## Single layers that contain tellurium: mean nearest-neighbour distance and minimum direct gap

The following table covers 9 single layers that contain tellurium. Their mean nearest-neighbour distance and minimum direct gap are not measured values but results of PBE calculations that I carried out with CP2K.

```
crystal	mean nearest-neighbour distance (Å)	minimum direct gap (eV)
InSbTeSe2	2.886	0.248
Sb2As2Te5Se	2.873	0.493
ZrTe2	2.944	0.683
ScInSb2Te6	2.941	0.707
BiPTe2Se	2.886	0.780
BiAsTe2Se	2.941	0.951
Bi2Sb2Te5Se	2.982	1.009
InSbTe3	3.011	1.014
WMoTe3S	2.579	1.109
```

At 3.011 Å, the mean nearest-neighbour distance of InSbTe3 is the largest in the set. The smallest mean nearest-neighbour distance belongs to WMoTe3S, with 2.579 Å. No clear trend links the minimum direct gaps in the table to the mean nearest-neighbour distances.